**Band gap and ionisation energy in films with (100) faces**

The table lists band gap and ionisation energy for 9 films with (100) faces. All values were calculated with optB88-vdW in SIESTA 5.4.2. The geometry was not relaxed here. That step used r2SCAN beforehand.

```
crystal             crystal structure              film  band gap (eV)  ionisation energy (eV)
AlGa4As5(100)                    Imm2             8.1 Å            1.2                    5.12
AlIn2As3(100)                   I-4m2             6.3 Å            0.5                    5.07
Ge(100)                      P4_32_12  11.9 Å, H-capped            1.1                    5.06
AlGa2Sb3(100)                    Imm2             8.7 Å            0.8                    4.67
LiC(100)                         Immm             5.4 Å            3.5                    6.04
Sr2TiSnO6(100)                 P4/mbm             8.5 Å            2.2                    6.12
LaZnSbO(100)                   P4/nmm             4.2 Å            0.7                    3.56
Mg2Cd2HgTeSe4(100)                 C2             9.7 Å            1.1                    5.98
YClO(100)                      P4/nmm             3.9 Å            5.2                    7.38
```

As a rule, a higher ionisation energy goes with a larger band gap. Some crystals may not follow it. Not every crystal fits. AlIn2As3(100) has a higher ionisation energy than AlGa2Sb3(100) (5.07 eV against 4.67 eV), but a smaller band gap (0.5 eV against 0.8 eV).

YClO(100) has the highest ionisation energy in the table, at 7.38 eV. LaZnSbO(100) has the lowest ionisation energy, at 3.56 eV. LiC(100) and Mg2Cd2HgTeSe4(100) have nearly the same ionisation energy, 6.04 eV and 5.98 eV. Their band gap differs clearly: 3.5 eV against 1.1 eV.